# Computed mean nearest-neighbour distance and maximum atomic spin moment for films that contain cobalt

Calculations with PBEsol in the unnamed code yield the mean nearest-neighbour distance and maximum atomic spin moment of the 14 films that contain cobalt in the table.

| crystal | crystal structure | film | mean nearest-neighbour distance (Å) | max. spin moment of an atom (μB) |
|---|---|---|---|---|
| MnCoP(010) | Pnma | 6.8 Å | 2.218 | 3.003 |
| Fe2Co3Ge(10-10) | P-3m1 | 3.4 Å | 2.301 | 2.907 |
| MnFe2Co(110) | P4/mmm | 5.9 Å | 2.379 | 2.904 |
| FeCo2(11-20) | P-6m2 | 3.7 Å | 2.352 | 2.868 |
| FeCo(001) | Imma | 7.9 Å | 2.378 | 2.827 |
| FeCo8(100) | I4/mmm | 3.7 Å | 2.304 | 2.403 |
| CoPd(11-20) | WC type | 4.0 Å | 2.385 | 2.013 |
| Co2Rh(10-10) | P-3m1 | 8.9 Å | 2.441 | 1.882 |
| Co2Ni2Cu(10-11) | R-3m | 6.4 Å | 2.371 | 1.819 |
| CoCuAg2(010) | C2/m | 5.4 Å | 2.465 | 1.770 |
| Co6Ru(100) | C2/m | 11.7 Å | 2.415 | 1.733 |
| CoCu3(001) | Cmcm | 7.0 Å | 2.398 | 1.670 |
| In2CoNi(110) | P4/mmm | 4.4 Å | 2.633 | 1.210 |
| Ti2Co3Pt3(111) | – | 8 Å, Pt at the surface | 2.463 | 1.065 |

A larger maximum atomic spin moment mostly goes with a smaller mean nearest-neighbour distance. An exception is MnFe2Co(110): its maximum atomic spin moment is larger than that of FeCo8(100) (2.904 μB against 2.403 μB), yet its mean nearest-neighbour distance is larger (2.379 Å against 2.304 Å). Also contrary to the tendency, CoPd(11-20) has a larger maximum atomic spin moment than Co2Ni2Cu(10-11), 2.013 μB compared with 1.819 μB, while its mean nearest-neighbour distance, at 2.385 Å, is larger than the 2.371 Å found for Co2Ni2Cu(10-11). No crystal in the table exceeds the mean nearest-neighbour distance of In2CoNi(110) (2.633 Å), and none falls below that of MnCoP(010) (2.218 Å).